Using VASP with PBE, we calculated the substitution energy and distance to the site's neighbours of 11 silver-doped crystals. The results are tabulated here.

| crystal | crystal structure | defect | substitution energy (eV) | mean distance to neighbours (Å) |
|---|---|---|---|---|
| Zn2SiO4 | I-42d | Ag-doped, cell of 28 atoms | 3.790 | 2.18 |
| MgZn3Cd2O6 | P3m1 | Ag-doped, cell of 36 atoms | 3.538 | 2.23 |
| MgCdSn2O6 | R3 | Ag-doped, cell of 40 atoms | 6.329 | 2.31 |
| Cd2SeSO8 | Pm | Ag-doped, cell of 24 atoms | 2.892 | 2.40 |
| MgCu2 | cubic Laves | Ag-doped, cell of 24 atoms | 0.240 | 2.60 |
| MnCoSb | half-Heusler | Ag-doped, cell of 24 atoms | 1.198 | 2.69 |
| NaAu2 | cubic Laves | Ag-doped, cell of 24 atoms | 0.307 | 2.80 |
| ZnCdTe2 | R3m | Ag-doped, cell of 28 atoms | 1.090 | 2.80 |
| SrCu2Sb2 | Cmme | Ag-doped, cell of 30 atoms | 0.144 | 2.84 |
| PtSb | NiAs type | Ag-doped, cell of 32 atoms | 0.990 | 2.86 |
| Al | fcc | Ag-doped, cell of 36 atoms | 0.106 | 2.87 |

We find the lowest substitution energy for Ag-doped Al, 0.106 eV, and the highest for Ag-doped MgCdSn2O6, 6.329 eV. The data show a tendency for substitution energy to be lower where distance to the site's neighbours is larger. An exception is Ag-doped ZnCdTe2, whose distance to the site's neighbours of 2.80 Å exceeds that of Ag-doped MgCu2 (2.60 Å), yet whose substitution energy (1.090 eV) is higher than that of Ag-doped MgCu2 (0.240 eV). On average, substitution energy is 4.137 eV for the 4 crystals that contain oxygen and 0.582 eV for the rest.

Defect energies are for neutral defects, with atoms exchanged with the pure elements.